For each of 11 films with (100) faces, we calculated the electron affinity, minimum direct gap and ionisation energy with PBE0@PBE, using GPAW 26.7.0, and the results are collected in the table below. The structures themselves come from an earlier relaxation with PBE, not from the method used for the properties.

```
crystal        crystal structure    film  electron affinity (eV)  minimum direct gap (eV)  ionisation energy (eV)
CdSn2O3(100)                C2/m  13.7 Å                     2.4                    2.693                     5.0
Cs2Se3(100)               Cmc2_1   4.1 Å                     2.4                    3.173                     5.5
AlGa2As3(100)               Imm2  10.2 Å                     3.6                    2.574                     5.8
Ge4Se5S3(100)                 C2  15.3 Å                     3.8                    2.988                     6.8
MgZnO2(100)               Pmn2_1   6.6 Å                     3.0                    4.692                     7.6
SiGeN2O(100)                P2_1  19.3 Å                     3.0                    5.283                     8.1
AlGaO3(100)                 C2/m  17.7 Å                     3.1                    5.509                     8.6
BaBrCl(100)               P4/nmm   4.9 Å                     1.6                    7.238                     8.7
ZrO2(100)                 Pca2_1  10.6 Å                     2.3                    6.392                     8.7
AlGaWO6(100)             P-42_1m   6.9 Å                     4.8                    4.654                     9.4
AlNO4(100)                   I-4   4.6 Å                     3.6                    5.937                     9.4
```

Crystals with a larger minimum direct gap tend to have a higher ionisation energy as well, although the trend is not strict. AlGaO3(100) and AlGaWO6(100) are an example that does not fit. Although the minimum direct gap of AlGaO3(100) is larger (5.509 eV, versus 4.654 eV for AlGaWO6(100)), its ionisation energy is lower (8.6 eV, versus 9.4 eV). We see a further exception when BaBrCl(100) is compared with AlNO4(100). Here BaBrCl(100) has the larger minimum direct gap, 7.238 eV against 5.937 eV for AlNO4(100). Its ionisation energy, however, is lower: 8.7 eV for BaBrCl(100) and 9.4 eV for AlNO4(100).